We list below the formation energy and density of 12 crystals that contain mercury. None of these numbers is measured: all come from PBEsol calculations run in the unnamed code.

```
crystal	structure	formation energy (eV/atom)	density (g/cm³)
HgCdTe2	Cm	-0.2623	6.9
KHgAs	P6_3/mmc	-0.3633	5.9
MgHg4Te4Se	R3m	-0.2806	7.1
CdCu2HgS4	P3m1	-0.2468	5.8
Cd3HgSe4	R-3m	-0.3737	7.9
ScZrAgHg5	Amm2	-0.2677	12.9
Zn2HgTe3	I2_12_12_1	-0.2003	7.4
MgHg3S2O2	P3m1	-0.5793	7.6
CaHgBr3	R3c	-1.3444	5.0
Hg3Te2Se	P3m1	-0.1559	8.0
Hg5Se2S3	Cm	-0.2005	7.8
Ti4HgPbC2	P-6m2	-0.6823	8.8
```

The density is highest for ScZrAgHg5, at 12.9 g/cm³, and lowest for CaHgBr3, at 5.0 g/cm³. If we sort the crystals by formation energy, their density follows no clear pattern.